Here you will find calculated values of the minimum optical phonon frequency, shear modulus and bulk modulus for 9 crystals of space group Cc. The calculations were done with MACE-MPA-0 in MACE 0.3.16.

| crystal | min. optical phonon at Γ (cm⁻¹) | shear modulus (GPa) | bulk modulus (GPa) |
|---|---|---|---|
| Zn4GeS6 | 52.66 | 27.55 | 47 |
| Ca2MgS3 | 58.37 | 10.37 | 43 |
| GaCuTeSe | 60.99 | 23.39 | 51 |
| Si2PbN4 | 61.38 | 62.13 | 162 |
| AsPO5 | 64.01 | 16.83 | 31 |
| TiSiN2O | 102.17 | 32.39 | 78 |
| ZrSiN2O | 108.94 | 38.87 | 121 |
| HfSiN2O | 112.21 | 52.16 | 122 |
| ZrTiN2O | 147.11 | 74.63 | 170 |

The highest shear modulus in the table belongs to ZrTiN2O, at 74.63 GPa. The lowest belongs to Ca2MgS3, at 10.37 GPa. In most cases, a crystal whose bulk modulus is higher also has a shear modulus that is higher, although there are exceptions. Not every pair follows the trend. Ca2MgS3, whose bulk modulus is higher than that of AsPO5 (43 GPa versus 31 GPa), has a shear modulus of 10.37 GPa, which is lower than the 16.83 GPa found for AsPO5. The mean shear modulus is 52.04 GPa for the 5 crystals that contain nitrogen and 19.54 GPa for all the others.